The formation energy and maximum atomic spin moment of crystals of space group Amm2

This table covers 8 crystals of space group Amm2. Their formation energy and maximum atomic spin moment were obtained from calculations with PBE in VASP 6.6.1.

| crystal | formation energy (eV/atom) | max. spin moment of an atom (μB) |
|---|---|---|
| Cr3Mo3C4 | 0.190 | 0.81 |
| VWSi4 | -0.134 | 0.44 |
| Nb4Mn5Fe3 | -0.139 | 1.20 |
| NbVCo | -0.166 | 0.00 |
| Ta4Cr3Pt5 | -0.312 | 1.48 |
| MgMn6P4 | -0.567 | 1.99 |
| Mn2AsPO8 | -1.668 | 3.66 |
| La2TiFeO6 | -2.766 | 3.47 |

In most pairs of crystals, the one whose maximum atomic spin moment is larger has the lower formation energy. Cr3Mo3C4 has a larger maximum atomic spin moment than NbVCo (0.81 μB against 0.00 μB), yet its formation energy is higher, at 0.190 eV/atom against -0.166 eV/atom. Cr3Mo3C4 shows the highest formation energy in the table (0.190 eV/atom), while La2TiFeO6 shows the lowest formation energy (-2.766 eV/atom).